For 9 crystals of space group P-31m, the table gives the elastic constant C12, lattice parameter a, Young's modulus and elastic constant C13 as calculated with rVV10 in the unnamed plane-wave code.

```
crystal,C12 (GPa),a (Å),Young's modulus (GPa),C13 (GPa)
ScSiS3,29.3,6.259,49,10
HfTi2Se6,26.2,6.332,57,15
ScSiSe3,24.7,6.564,47,11
AlGeTe3,26.6,7.056,37,11
ScSiTe3,19.1,7.101,42,13
GaGeTe3,27.7,7.108,31,12
AlSnTe3,27.8,7.255,22,10
InGeTe3,23.3,7.295,34,14
GeBiTe3,19.5,7.514,33,16
```

In most cases, where the lattice parameter a is larger, the Young's modulus is lower. The tendency does not hold for InGeTe3 and GaGeTe3. Although InGeTe3 has a larger lattice parameter a (7.295 Å, compared with 7.108 Å), its Young's modulus is higher: 34 GPa against 31 GPa. Taking the 6 crystals that contain tellurium as a group, their mean lattice parameter a is 7.221 Å, against 6.385 Å for all others. Along AlGeTe3 7.056 Å, GaGeTe3 7.108 Å, InGeTe3 7.295 Å, where a single element moves down its group, the lattice parameter a grows at every step. Of the crystals in the table, GeBiTe3 has the largest lattice parameter a, 7.514 Å, and ScSiS3 the smallest lattice parameter a, 6.259 Å.